Values of band gap, electron affinity and ionisation energy for 11 films that contain phosphorus follow. They were calculated with PBE+D3(BJ) in SIESTA 5.4.2. All calculations used structures relaxed earlier with PBEsol.

| crystal | crystal structure | film | band gap (eV) | electron affinity (eV) | ionisation energy (eV) |
|---|---|---|---|---|---|
| AlP(10-10) | wurtzite | 6.7 Å | 1.8 | 3.82 | 5.7 |
| Ga2AsP(11-20) | P3m1 | 7.8 Å | 1.6 | 3.66 | 5.3 |
| Al5As2P3(100) | Imm2 | 7.9 Å | 1.3 | 4.17 | 5.5 |
| AlIn2P3(010) | Imm2 | 12.2 Å | 1.3 | 3.80 | 5.1 |
| Al4AsP3(010) | Cm | 7.8 Å | 1.3 | 4.19 | 5.5 |
| GaIn4AsP4(010) | Cm | 8.2 Å | 1.3 | 3.76 | 5.1 |
| In6SbAs2P3(10-10) | P31m | 12.8 Å | 1.0 | 3.80 | 4.8 |
| In2AsP(11-20) | R3m | 10.6 Å | 1.0 | 3.93 | 4.9 |
| Al4Ga2Sb3P3(11-20) | – | 9 Å, P at the surface | 0.7 | 4.24 | 4.9 |
| Ga2InP3(11-20) | P3m1 | 5.9 Å | 0.5 | 4.70 | 5.2 |
| In5Sb3P2(110) | – | 12 Å, P at the surface | 0.4 | 4.24 | 4.6 |

On the whole, the band gap is larger where the ionisation energy is higher. The trend does not hold for Ga2InP3(11-20) and In6SbAs2P3(10-10). Ga2InP3(11-20) has the higher ionisation energy, 5.2 eV against 4.8 eV, but its band gap is smaller, 0.5 eV against 1.0 eV.